Each row of the table is one of 9 aluminium vacancies. The columns hold maximum shift of a host atom, defect formation energy and outward shift of the neighbours. These were obtained from calculations with PBEsol in VASP 6.6.1.

| crystal | crystal structure | defect | max. shift of a host atom (Å) | defect formation energy (eV) | mean outward shift of neighbours (Å) |
|---|---|---|---|---|---|
| InAlN2 | P3m1 | Al vacancy (site 2 of 2), cell of 31 atoms | 0.3 | 8.86 | 0.22 |
| AlAuO2 | R-3m | Al vacancy, cell of 27 atoms | 0.2 | 7.74 | 0.21 |
| GaAlN2 | R-3m | Al vacancy, cell of 31 atoms | 0.1 | 7.40 | 0.10 |
| TiAl6W | C2/m | Al vacancy (next to 8 Al, 3 Ti and 1 W), cell of 23 atoms | 0.2 | 2.22 | -0.04 |
| AlBN2 | Pm | Al vacancy, cell of 31 atoms | 0.7 | 5.52 | -0.11 |
| AlGa3P4 | Pmm2 | Al vacancy, cell of 31 atoms | 0.2 | 4.82 | -0.15 |
| ZrAl2 | P6_3/mmc | Al vacancy (site 2 of 2), cell of 35 atoms | 0.2 | 2.15 | -0.18 |
| Al5Sb2P3 | I-4m2 | Al vacancy (site 1 of 3), cell of 29 atoms | 0.5 | 2.75 | -0.30 |
| TiAl8Cu2Rh | P422 | Al vacancy, cell of 23 atoms | 2.4 | 0.12 | -0.38 |

The largest outward shift of the neighbours in the table is that of the Al vacancy in InAlN2, 0.22 Å. The smallest is that of the Al vacancy in TiAl8Cu2Rh, -0.38 Å. In this table, a higher defect formation energy tends to go with a larger outward shift of the neighbours. The tendency has exceptions.

The Al vacancy in AlGa3P4 and the Al vacancy in TiAl6W are an example of an exception. Although the defect formation energy of the Al vacancy in AlGa3P4 is higher, at 4.82 eV against 2.22 eV, its outward shift of the neighbours is smaller, at -0.15 Å against -0.04 Å. Averaged over the 3 crystals that contain nitrogen, the outward shift of the neighbours is 0.07 Å. Averaged over the others, it is -0.14 Å. The defects are neutral. Their energies refer to atoms exchanged with the pure elements.